# Films with (010) faces: band gap, ionisation energy and electron affinity

The table holds calculated band gap, ionisation energy and electron affinity. It covers 13 films with (010) faces. The method is LDA, and the program is SIESTA 5.4.2. Before these calculations, all structures had been relaxed with PBE.

```
crystal          crystal structure             film  band gap (eV)  ionisation energy (eV)  electron affinity (eV)
AlGaTlP3(010)                 Imm2            6.0 Å            0.3                     5.3                    4.95
AlGa2SbAs2(010)                 Cm            6.3 Å            0.2                     5.1                    4.87
Si2Ge2SnC(010)                  Cm            7.4 Å            0.3                     4.7                    4.45
TaNbO5(010)                 P2_1/m            7.7 Å            2.2                     6.6                    4.38
Al2SbP(010)                     Cm            8.3 Å            1.0                     5.3                    4.30
Ga3SbAs2(010)                 Imm2           12.6 Å            0.5                     4.7                    4.23
Zn4SeS3(010)                    Cm            9.8 Å            2.3                     6.2                    3.93
Cd2HgTe2Se(010)               Imm2            4.6 Å            1.7                     5.5                    3.81
Mg4Te3Se(010)                   Cm           11.3 Å            2.4                     6.0                    3.58
GeSn(010)                   P2_1/m  4.4 Å, H-capped            1.4                     5.0                    3.55
MgSiN2(010)                 Pna2_1            6.5 Å            2.7                     5.5                    2.84
ZrHfO4(010)                 P2_1/m            7.2 Å            3.5                     6.2                    2.71
Cs3ClO(010)                   Pnma            9.0 Å            1.5                     2.1                    0.60
```

A larger electron affinity tends to go with a smaller band gap. Mg4Te3Se(010) and Cs3ClO(010) are one exception to this. The electron affinity of Mg4Te3Se(010) is larger (3.58 eV against 0.60 eV). Its band gap is larger (2.4 eV against 1.5 eV). The tendency also fails for TaNbO5(010) and GeSn(010). TaNbO5(010) has the larger electron affinity of the two, with 4.38 eV compared to 3.55 eV. Its band gap of 2.2 eV is nevertheless larger than the 1.4 eV of GeSn(010). Si2Ge2SnC(010) and TaNbO5(010) have nearly the same electron affinity, 4.45 eV and 4.38 eV. Their band gaps differ clearly, at 0.3 eV and 2.2 eV.